## Calculated change in volume per atom, density of states near the Fermi level, substitution energy and distance to the site's neighbours for phosphorus-doped crystals

This table reports the change in volume per atom, density of states near the Fermi level, substitution energy and distance to the site's neighbours of 18 phosphorus-doped crystals, calculated with r2SCAN+D3(BJ) using the unnamed code.

```
crystal     crystal structure                     defect  change in volume (%)  DOS within 0.4 eV of the Fermi level (states/eV per atom)  substitution energy (eV)  mean distance to neighbours (Å)
NbWSe2S2                 P3m1  P-doped, cell of 24 atoms                −0.551                                                       0.36                       1.7                            2.440
Ta2W2TeS7                P3m1  P-doped, cell of 36 atoms                −0.120                                                       0.34                       2.3                            2.444
Bi3Se4                   R-3m  P-doped, cell of 28 atoms                −1.127                                                       0.32                       0.5                            2.963
ZrMo3Te8                   Pm  P-doped, cell of 24 atoms                −0.235                                                       0.50                       0.5                            2.475
HfTa2C3                I4/mmm  P-doped, cell of 30 atoms                 2.931                                                       0.29                       2.0                            2.405
TaSe2                   P-6m2  P-doped, cell of 36 atoms                −0.321                                                       0.63                       1.4                            2.441
AuSe                     C2/m  P-doped, cell of 24 atoms                −1.476                                                       0.20                       0.8                            2.362
In3Se4                   R-3m  P-doped, cell of 28 atoms                −0.267                                                       0.13                       1.4                            2.499
VMo3Te8                    Pm  P-doped, cell of 24 atoms                −1.591                                                       0.39                       0.5                            2.358
Sn2TeSeS2                  Cm  P-doped, cell of 24 atoms                −0.803                                                       0.24                       1.9                            2.599
TaMoSe2S2               P-6m2  P-doped, cell of 24 atoms                 0.102                                                       0.37                       2.2                            2.448
ThB2C                    R-3m  P-doped, cell of 24 atoms                 2.672                                                       0.31                       0.9                            1.685
SnO                    P4/nmm  P-doped, cell of 32 atoms                 2.360                                                       0.10                       5.2                            2.485
Hf2TiTaSe8               C2/m  P-doped, cell of 36 atoms                −0.237                                                       0.32                       1.0                            2.476
Pt3SnSe6S2               P3m1  P-doped, cell of 48 atoms                −1.111                                                       0.14                       0.6                            2.386
VSe2                CdI2 type  P-doped, cell of 27 atoms                −1.487                                                       0.51                       1.2                            2.351
VO2                  P4_2/mnm  P-doped, cell of 24 atoms                13.010                                                       0.29                       5.8                            2.319
Nb4N5                    I4/m  P-doped, cell of 36 atoms                 2.287                                                       0.24                       3.1                            2.412
```

In most cases, a higher substitution energy goes together with a larger change in volume per atom. An exception is P-doped Sn2TeSeS2: its substitution energy (1.9 eV) is higher than that of P-doped ThB2C (0.9 eV), yet its change in volume per atom, −0.803 %, is smaller than that of P-doped ThB2C (2.672 %).

For each defect, the energy refers to a neutral defect and to atoms exchanged with the pure elements.